**Calculated mean nearest-neighbour distance and density for crystals that contain platinum**

Here, 10 crystals that contain platinum are listed with their mean nearest-neighbour distance and density. Each value was computed with PBEsol in VASP 6.6.1.

| crystal | mean nearest-neighbour distance (Å) | density (g/cm³) |
|---|---|---|
| Pt3N (P6_322) | 2.1143 | 18.5 |
| Pt6Si2Ge (Cmmm) | 2.4666 | 15.3 |
| Fe3CoNiPt (Pm) | 2.4245 | 11.3 |
| MnCo6Pt (Fm-3m) | 2.5131 | 11.2 |
| CoPtSi2 (Pmc2_1) | 2.2905 | 9.9 |
| V2CoPtSi4 (Pm) | 2.3755 | 7.4 |
| CoNi2Pt2 (Imm2) | 2.4514 | 15.1 |
| FeCoPt2 (P4mm) | 2.5424 | 16.0 |
| PdPt7Si7Ge (P1) | 2.4284 | 12.0 |
| Pd5Pt3Mo4 (C2) | 2.7041 | 14.2 |

The highest density in the table belongs to Pt3N (18.5 g/cm³). The lowest density belongs to V2CoPtSi4 (7.4 g/cm³). There is no obvious pattern linking the density to the mean nearest-neighbour distance in these data. I split the table into two groups. The 4 crystals that contain silicon have a mean density of 11.2 g/cm³. For the rest, the mean is 14.4 g/cm³.